Calculated density and mean nearest-neighbour distance of crystals that contain selenium

Each of the 8 crystals that contain selenium in the table was calculated with PBE+D3(BJ) in the unnamed plane-wave code, and the columns give the resulting density and mean nearest-neighbour distance.

| crystal | structure | density (g/cm³) | mean nearest-neighbour distance (Å) |
|---|---|---|---|
| W4TeSe7 | P3m1 | 9.6 | 2.55 |
| Pt2Se3S | P-3m1 | 9.5 | 2.49 |
| Zr2HfSe5S | Cm | 6.1 | 2.63 |
| ZrTiTeSe3 | Pm | 5.9 | 2.62 |
| ScSbTeSe2 | R3m | 5.7 | 2.79 |
| ZrTiSe4 | P-4m2 | 5.7 | 2.62 |
| Zr2HfSe2S4 | Cm | 5.3 | 2.57 |
| VSnSeS3 | P2_1/m | 4.7 | 2.44 |

The density ranges from 4.7 g/cm³ for VSnSeS3 to 9.6 g/cm³ for W4TeSe7. The data give no sign of a clear connection between density and mean nearest-neighbour distance.